This table holds 7 point defects in crystals that contain sulfur. Its columns give the maximum gap near the Fermi level and maximum atomic spin moment. All values came from HISS calculations in the unnamed plane-wave code. Before these calculations, the structures were relaxed with r2SCAN.

| crystal | crystal structure | defect | max. gap near the Fermi level (eV) | max. spin moment of an atom (μB) |
|---|---|---|---|---|
| In5AgSe4S4 | P-42m | N-doped, cell of 28 atoms | 1.422 | 0.8 |
| Ga2S3 | Cc | Hg-doped, cell of 40 atoms | 2.223 | 0.5 |
| Zn2Cd2SeS3 | R3m | Cd vacancy (site 1 of 2), cell of 31 atoms | 2.188 | 0.4 |
| Mg2InAgS4 | I-42m | 5% Bi | 1.443 | 0.3 |
| Ga2SeS2 | I4_1md | Sn-doped, cell of 30 atoms | 1.348 | 0.2 |
| Cd4Te3S | Pmm2 | Sb-doped, cell of 32 atoms | 0.701 | 0.4 |
| BeS | zinc blende | Bi-doped, cell of 54 atoms | 2.219 | 0.2 |

In these crystals, the maximum gap near the Fermi level did not follow the maximum atomic spin moment in any clear way.